The table lists the shear modulus and mean nearest-neighbour distance of 15 crystals of space group P3m1, calculated with r2SCAN in GPAW.

```
crystal     shear modulus (GPa)  mean nearest-neighbour distance (Å)
Ga5BAs6                      50                                2.358
Si5Ge                        67                                2.364
Ga3As2P                      50                                2.414
Zn2Cd2SeS3                   23                                2.417
Al3Ga3As5P                   47                                2.436
ZnCdHgS3                     19                                2.437
ZnCdHgSe3                    17                                2.556
In2AsP                       31                                2.581
In3SbP2                      29                                2.595
ZnCd2Te3                     17                                2.735
ZnCdHgTe3                    17                                2.739
MgCdHgTe3                    14                                2.819
HgCdTe2                      14                                2.838
NaLi5Bi2                     19                                2.845
Sn3TeSeS                     19                                2.900
```

On the whole, the shear modulus falls as the mean nearest-neighbour distance rises, though the trend admits exceptions. Take In3SbP2 and ZnCdHgS3. The mean nearest-neighbour distance of In3SbP2 is larger, 2.595 Å against 2.437 Å, but its shear modulus, 29 GPa, is higher than that of ZnCdHgS3, 19 GPa.

The results say nothing about whether all of these crystals can be produced, and some are purely hypothetical.